# Crystals of space group Pm-3m that contain carbon, calculated elastic constant C12 and Debye temperature

For 11 crystals of space group Pm-3m that contain carbon, elastic constant C12 and Debye temperature were calculated with MACE-MPA-0 using MACE and are tabulated below.

```
crystal  C12 (GPa)  elastic Debye temperature (K)
Sc3InC       51.63                          521.2
Ti3InC       78.57                          479.4
Ti3SnC       85.39                          456.1
MgNi3C       98.16                          492.0
Ni3PbC      115.07                          286.9
ZnCo3C      118.35                          512.3
Hf3TiC4     124.84                          611.8
Hf3NbC4     141.73                          602.9
ZrHf3C4     147.37                          601.1
TaNb3C4     178.30                          664.8
Ta3NbC4     195.27                          600.1
```

Where the Debye temperature is higher, the elastic constant C12 is mostly higher as well. Sc3InC is an exception: its Debye temperature is higher than that of Ni3PbC (521.2 K against 286.9 K), yet its elastic constant C12 is lower (51.63 GPa against 115.07 GPa). Mean Debye temperature: 622.6 K for the 3 crystals that contain niobium, 495.1 K for the rest. Of all entries, TaNb3C4 has the highest Debye temperature and Ni3PbC the lowest Debye temperature, at 664.8 K and 286.9 K.